The 12 point defects in crystals that contain titanium below are listed with their defect formation energy and density of states near the Fermi level, computed by PBE in GPAW 26.7.0.

```
crystal	crystal structure	defect	defect formation energy (eV)	DOS within 0.4 eV of the Fermi level (states/eV per atom)
ZrTi3Si8	C222	Si-on-Ti antisite (site 2 of 2), cell of 24 atoms	4.2	0.427
Ti2Si3Ge	C2	Ti vacancy (next to 3 Ge and 7 Si), cell of 35 atoms	3.6	0.416
TiNb3Al2C2	P3m1	Nb interstitial, cell of 33 atoms	3.5	0.426
ScTi3N4	Pm-3m	N vacancy (next to 2 Sc and 4 Ti), cell of 31 atoms	2.8	0.400
TiWC2	R-3m	W-on-Ti antisite, cell of 28 atoms	2.5	0.356
TiTaAl3Ag	Amm2	Al vacancy (site 2 of 3), cell of 35 atoms	2.3	0.548
TiTaAl4	Amm2	Al vacancy (site 2 of 4), cell of 35 atoms	1.6	0.453
Ti3NbSi4	Pmmm	Nb vacancy, cell of 31 atoms	1.5	0.649
TiAl2	I4_1/amd	C interstitial, cell of 25 atoms	0.2	0.462
TiTaSi4	F222	Ti-on-Ta antisite, cell of 36 atoms	-0.3	0.285
TiNiSi2	P4/mmm	Ni-on-Si antisite, cell of 32 atoms	-0.7	0.549
Ti2CN	R-3m	N-on-C antisite, cell of 28 atoms	-1.6	0.335
```

No clear relation between defect formation energy and density of states near the Fermi level appears in this table. The 3 crystals that contain carbon have a mean density of states near the Fermi level of 0.372 states/eV per atom, the remaining ones 0.465 states/eV per atom. The defects are neutral. Their energies refer to atoms exchanged with the pure elements.